Below are 6 sheets that contain selenium with their ionisation energy, work function and mean nearest-neighbour distance. The values come from PBE+D3(BJ) calculations run in VASP 6.6.1.

| crystal | form | ionisation energy (eV) | work function (eV) | mean nearest-neighbour distance (Å) |
|---|---|---|---|---|
| ZrSe2 | 5 layers | 5.48 | 5.7 | 2.7056 |
| MoTeSe | single layer | 4.98 | 4.6 | 2.5999 |
| TiSe2 | turned 180°, Se over Ti | 5.92 | 5.3 | 2.5449 |
| MoSe2 | 2 layers | 5.04 | 5.0 | 2.5294 |
| TiSeS | 3 layers | 6.05 | 5.4 | 2.4691 |
| ReSeS | 2 layers | 5.20 | 4.2 | 2.4429 |

There is a broad trend in the table. A larger work function tends to go with a higher ionisation energy, though not in every case. Not every crystal fits. ZrSe2 has the larger work function (5.7 eV, against 5.3 eV for TiSe2) but the lower ionisation energy (5.48 eV, against 5.92 eV). The ionisation energy ranges from 4.98 eV for MoTeSe to 6.05 eV for TiSeS.